# Computed band gaps of crystals that contain indium

Here we have 11 crystals that contain indium. Their band gaps were computed with LDA, using CP2K. Before these calculations, the crystal structures were relaxed with a different method, PBEsol. The mean atomic mass in the table is not a calculated result: it follows directly from the chemical formula.

```
crystal            band gap (eV)  mean atomic mass (u)
AlInO3 (R-3c)               2.06                  38.0
AlGaInN3 (P3m1)             1.16                  42.3
GaIn2BN4 (P3m1)             0.48                  45.8
ScInN2 (I4_1/amd)           1.50                  46.9
YSc2In2N5 (R3m)             1.12                  47.8
ScIn3O6 (P-3m1)             1.16                  48.5
In2CdO4 (spinel)            0.85                  58.0
Ga5InAs6 (Cm)               0.00                  76.1
InAgPBr (P2/m)              0.00                  83.4
InNi (P6/mmm)               0.00                  86.8
InGeSbSe4 (I-4m2)           0.00                  89.3
```

If you compare crystals two at a time, the one with the larger band gap mostly has the lower mean atomic mass. The tendency does not hold for ScIn3O6 and GaIn2BN4. The band gap is 1.16 eV for ScIn3O6 and 0.48 eV for GaIn2BN4, while the mean atomic mass is 48.5 u and 45.8 u respectively, so the mean atomic mass of ScIn3O6 is higher. Taking the 3 crystals that contain oxygen on their own gives a mean band gap of 1.36 eV, against 0.53 eV for the others.